**Computed mean nearest-neighbour distance and density in crystals that contain cadmium**

The table below lists the mean nearest-neighbour distance and density of 13 crystals that contain cadmium, which I calculated with PBE in VASP 6.6.1. I took the mean atomic mass directly from the formula, as it did not come out of the calculations.

```
crystal              mean nearest-neighbour distance (Å)  mean atomic mass (u)  density (g/cm³)
Cd2Bi (P6/mmm)                                    3.0930                 144.6              8.9
HgCdTe2 (Pmn2_1)                                  2.8723                 142.1              6.4
CdSnTe2 (Cmmm)                                    3.0917                 121.6              6.6
HgCdSe2 (P-4m2)                                   2.6950                 117.7              6.4
CdHgSn3Se5 (Cm)                                   2.8596                 106.4              6.7
La2CdCu2 (Cmmm)                                   2.8624                 103.5              7.0
Cd3HgSe2S2 (P3m1)                                 2.6163                  95.0              5.6
Cd6Se5S (C2/m)                                    2.8151                  91.8              6.6
Cd6TeSe2S3 (P4/mmm)                               2.7890                  88.0              6.3
CdSn3O4 (Cm)                                      2.1610                  66.6              6.1
CdSnO2 (Cm)                                       2.1563                  65.8              5.7
ZnCdPt2F12 (P-1)                                  1.9926                  49.7              5.9
Mg3CdS4 (Pm-3m)                                   2.6552                  39.2              3.5
```

- In terms of density, Cd2Bi was at the top with 8.9 g/cm³ and Mg3CdS4 at the bottom with 3.5 g/cm³.
- There was a general tendency for a larger mean nearest-neighbour distance to go with a higher density.
- Mg3CdS4 and ZnCdPt2F12 did not fit this. The mean nearest-neighbour distance of Mg3CdS4 was larger (2.6552 Å against 1.9926 Å), but its density was lower, 3.5 g/cm³ against 5.9 g/cm³.
- I split the table into the 4 crystals that contain sulfur and the remainder. The mean density was 5.5 g/cm³ for the first group and 6.6 g/cm³ for the second.

These results said nothing about whether each crystal can actually be made. Some of them exist only on paper.